Calculated density and lattice parameter a of crystals of space group P4/mmm that contain tellurium

In this section I turn to 10 crystals of space group P4/mmm that contain tellurium. Their density and lattice parameter a, as listed below, come from calculations with PBEsol that I carried out in CP2K 2026.2.

| crystal | density (g/cm³) | a (Å) |
|---|---|---|
| HgPbTe2 | 8.8 | 4.456 |
| HgPbTeSe | 8.7 | 4.430 |
| HgCdTe2 | 8.6 | 4.273 |
| HgZnTe2 | 8.5 | 4.171 |
| TiPbTeO2 | 7.4 | 4.102 |
| MgHgTe2 | 7.3 | 4.244 |
| In8Te3SO8 | 7.1 | 3.842 |
| Sn2TeS | 5.7 | 4.330 |
| SrMgTe2 | 4.7 | 4.498 |
| WTeS6 | 3.6 | 4.845 |

The density gives little indication of the lattice parameter a here. The two do not appear to be related in any clear way. The lattice parameter a ranges from 3.842 Å for In8Te3SO8 to 4.845 Å for WTeS6.

Some of these crystals exist only on paper, and calculations of this kind cannot settle whether all of them can be made.